We calculated densities of states near the Fermi level for 14 crystals of space group Pmm2. The method was MS2, and the program was VASP 6.6.1. All structures come from an earlier relaxation with PBE. The mean atomic mass is not a result of the calculations. It follows from the formula.

```
crystal      mean atomic mass (u)  DOS within 0.2 eV of the Fermi level (states/eV per atom)
Ni3Cu2AgSn2                 81.06                                                      0.567
TiTaW2Si4                   88.60                                                      0.433
TiNbW2Si4                   77.60                                                      0.450
VWCN                        65.20                                                      0.123
ZrTiW2Si4                   77.39                                                      0.435
SiSnPbC                     91.50                                                      0.262
RuWCN                       77.73                                                      0.550
Ni3Cu2AgGe2                 69.54                                                      0.679
NbWCN                       75.69                                                      0.109
CoNiSiGe                    54.59                                                      0.498
Ti2BrN                      47.41                                                      0.504
TiVW2Si4                    72.35                                                      0.545
CoPtSiGe                    88.68                                                      0.238
SnGeSiC                     57.86                                                      0.326
```

The density of states near the Fermi level ranges from 0.109 states/eV per atom for NbWCN to 0.679 states/eV per atom for Ni3Cu2AgGe2. Knowing the mean atomic mass of a crystal here says little about its density of states near the Fermi level.

Calculations of this kind do not show whether all of these crystals can be made. Some exist only on paper.